# Minimum direct gaps calculated for crystals that contain phosphorus

For 11 crystals that contain phosphorus, the minimum direct gaps are given in the following table. The values were obtained from calculations with HSE06@PBE in GPAW 26.7.0. The crystal structures used here had been relaxed beforehand with a different method, r2SCAN. The mean atomic mass is not calculated in the same way as the other columns. It is obtained from the formula alone.

```
crystal            mean atomic mass (u)  minimum direct gap (eV)
Ba3P4 (Fdd2)                      76.56                      1.1
AgHgPS3 (Cc)                      72.60                      2.2
BaPCl (Cc)                        67.92                      1.7
Al3InAs2P2 (Pmm2)                 50.94                      2.0
Ba3AlPO7 (P6_3mc)                 48.49                      5.0
CdP4 (P4_12_12)                   47.26                      1.7
Al4As3P (Pmm2)                    45.46                      2.1
Al3Ga2InP6 (P31m)                 43.42                      2.4
Al3Ga2P5 (Cm)                     37.53                      2.8
Al6AsP5 (Cm)                      32.64                      2.4
Li14P2N6O3 (P-3)                  11.65                      5.3
```

A larger minimum direct gap mostly goes with a lower mean atomic mass in this table, but not in every case. Not all crystals follow the trend, as AgHgPS3 and CdP4 show. The minimum direct gap is larger for AgHgPS3 (2.2 eV versus 1.7 eV), but the mean atomic mass of AgHgPS3, 72.60 u, is higher than that of CdP4, 47.26 u. Of all crystals in the table, Li14P2N6O3 has the largest minimum direct gap, 5.3 eV, while Ba3P4 has the smallest minimum direct gap, 1.1 eV.